Calculated mean nearest-neighbour distance, density and density of states near the Fermi level for crystals that contain silicon

The table lists mean nearest-neighbour distance, density and density of states near the Fermi level for 16 crystals that contain silicon, calculated with PBEsol in VASP.

```
crystal             mean nearest-neighbour distance (Å)  density (g/cm³)  DOS within 0.2 eV of the Fermi level (states/eV per atom)
NiPd2SiGe2 (P-4m2)                                 2.49            8.519                                                        0.3
LuYNi4Si4 (C2/m)                                   2.41            7.077                                                        0.6
CaTiMn4Si4 (C2/m)                                  2.40            4.916                                                        0.6
InAuSi (I4mm)                                      2.80            9.866                                                        0.4
NbVSi2 (Pmmm)                                      2.54            5.858                                                        0.6
CoNi2Si6 (P-3m1)                                   2.29            5.000                                                        0.2
W2SiB (P-6m2)                                      2.33           13.107                                                        0.6
Ti2NiSi (I-4m2)                                    2.54            5.590                                                        1.0
HfTaSiO6 (Imm2)                                    2.00            9.277                                                        0.1
Pt2Ir2Si3Ge (Pm)                                   2.42           13.080                                                        0.1
Ru2SiO (P-6m2)                                     2.30            8.733                                                        1.0
MnFeSi4 (I422)                                     2.40            5.058                                                        0.5
Mo2SiC (R-3m)                                      2.25            7.604                                                        0.7
Li4ZnAg2Si (R3m)                                   2.59            4.870                                                        0.3
MgIr2Si (Heusler)                                  2.59           13.610                                                        0.4
ZrTi2NbSi4 (Pmmm)                                  2.61            5.310                                                        0.6
```

Density of states near the Fermi level and density do not follow each other in any evident way here. Splitting the table into the 3 crystals that contain titanium and the remainder gives mean densities of 5.272 g/cm³ and 8.589 g/cm³, respectively. Density ranges from 4.870 g/cm³ for Li4ZnAg2Si to 13.610 g/cm³ for MgIr2Si.